Formation energy and mean nearest-neighbour distance for a set of crystals that contain antimony

For 10 crystals that contain antimony, the table gives formation energy and mean nearest-neighbour distance. The values come from PBE calculations that I run in VASP. The mean atomic mass is taken from the formula, not from the calculations.

```
crystal,structure,formation energy (eV/atom),mean nearest-neighbour distance (Å),mean atomic mass (u)
Pt3Sb,I4/mmm,-0.1873,2.81,176.75
SbTe4,P4/mcc,0.0578,2.93,126.43
BaSrSb,Imm2,-0.8413,3.48,115.57
BaCrSb2,I4/mmm,-0.3955,3.04,108.21
ScGeSbTe4,Cmme,-0.3781,2.97,107.11
Zn2HgSbP,P4mm,0.1084,2.65,96.82
Sb2Se8I,I422,0.0470,2.58,91.11
AlGaSbAs,Pc,-0.2668,2.53,73.35
AlGa3Sb2P2,Fmm2,-0.2424,2.49,67.70
Li2Co3SbO8,R-3m,-1.4469,1.95,31.46
```

Li2Co3SbO8 has the smallest mean nearest-neighbour distance, 1.95 Å, and BaSrSb the largest, 3.48 Å. On the whole, the mean nearest-neighbour distance rises with the mean atomic mass: where the mean atomic mass is higher, the mean nearest-neighbour distance tends to be larger too. Compare Pt3Sb with BaCrSb2. The mean atomic mass is 176.75 u for Pt3Sb and 108.21 u for BaCrSb2. The mean nearest-neighbour distance is 2.81 Å and 3.04 Å. So Pt3Sb has the higher mean atomic mass and yet the smaller mean nearest-neighbour distance.